Calculated mean nearest-neighbour distance and density for crystals of space group C2 that contain oxygen

For this part of the report, 13 crystals of space group C2 that contain oxygen were calculated with PET-OMat-S in UPET 0.3.1, and their mean nearest-neighbour distance and density are given in the table.

| crystal | mean nearest-neighbour distance (Å) | density (g/cm³) |
|---|---|---|
| HfAg2WO6 | 1.99 | 6.631 |
| Li2HfWO6 | 1.99 | 6.202 |
| HfTiO4 | 1.95 | 6.179 |
| V2MnAuO7 | 1.80 | 5.145 |
| Nb2ZnCdO7 | 1.93 | 4.734 |
| Mg2WMoO8 | 1.87 | 4.705 |
| V4WMoO16 | 1.76 | 4.142 |
| BaCuB2O5 | 1.59 | 4.066 |
| LiAlAs2O7 | 1.75 | 3.967 |
| Li4VAsO6 | 1.96 | 3.836 |
| HfSi2O6 | 1.67 | 3.760 |
| ZrSi2O6 | 1.67 | 2.740 |
| Ti3GeO8 | 1.79 | 1.989 |

I found that a larger mean nearest-neighbour distance usually went together with a higher density. This did not hold for Ti3GeO8 and BaCuB2O5. The mean nearest-neighbour distance of Ti3GeO8 was larger, 1.79 Å against 1.59 Å, yet its density was lower, 1.989 g/cm³ against 4.066 g/cm³. Another exception was Li4VAsO6 compared with V2MnAuO7. With 1.96 Å, Li4VAsO6 had the larger mean nearest-neighbour distance (against 1.80 Å for V2MnAuO7), yet we obtained a lower density for Li4VAsO6, 3.836 g/cm³ against 5.145 g/cm³. Although the mean nearest-neighbour distance of V2MnAuO7 (1.80 Å) was very close to that of Ti3GeO8 (1.79 Å), the density was clearly different: 5.145 g/cm³ for V2MnAuO7 and 1.989 g/cm³ for Ti3GeO8.